Table of point defects in crystals that contain hafnium with their change in volume per atom and distance to the site's neighbours

Each row of the table belongs to one of 12 point defects in crystals that contain hafnium and shows its change in volume per atom and distance to the site's neighbours, as VASP 6.6.1 calculates them with PBE+D3(BJ).

```
crystal     crystal structure                                                                defect  change in volume (%)  mean distance to neighbours (Å)
HfMoS4                  P-6m2                                                                25% Bi                 8.514                           2.9859
Zr2HfS6                  C2/m                                                              16.7% Sb                 0.916                           2.5915
Hf2SeS3                  P3m1                                            Sb-doped, cell of 24 atoms                 1.106                           2.9244
HfTiSe2S2                  Pm                                             P-doped, cell of 24 atoms                -1.401                           2.4875
HfPtSe3S                 P3m1                                             I-doped, cell of 24 atoms                 1.329                           2.6987
ZrHfTi2S8                P2/m                                            Sc-doped, cell of 24 atoms                 0.723                           2.5378
HfSnTe2S2                P3m1  Ga-doped, −0.5% biaxial strain in the (0001) plane, cell of 24 atoms                -0.074                           2.6767
Hf3ReS8                 P-6m2                                            Sb-doped, cell of 36 atoms                 0.574                           2.6704
ZrHfTeS3                 P3m1                                                              8.33% As                -1.170                           2.6762
HfS2                CdI2 type                                            Br-doped, cell of 27 atoms                 0.884                           2.7777
Hf3SeS5                  P3m1                                             V-doped, cell of 36 atoms                -1.967                           2.4307
Zr2HfSe4S2               P3m1                                             P-doped, cell of 36 atoms                -1.906                           2.5626
```

Crystals with a larger change in volume per atom mostly have a larger distance to the site's neighbours as well. The tendency does not hold for Zr2HfS6 with 16.7% Sb and Ga-doped HfSnTe2S2. Although Zr2HfS6 with 16.7% Sb has a larger change in volume per atom (0.916 % against -0.074 %), its distance to the site's neighbours is smaller than that of Ga-doped HfSnTe2S2 (2.5915 Å against 2.6767 Å). Sc-doped ZrHfTi2S8 and ZrHfTeS3 with 8.33% As also break the tendency: Sc-doped ZrHfTi2S8 has the larger change in volume per atom, 0.723 % against -1.170 %, but its distance to the site's neighbours of 2.5378 Å is smaller than the 2.6762 Å of ZrHfTeS3 with 8.33% As. Of all entries, HfMoS4 with 25% Bi has the largest distance to the site's neighbours, at 2.9859 Å, and V-doped Hf3SeS5 the smallest distance to the site's neighbours, at 2.4307 Å.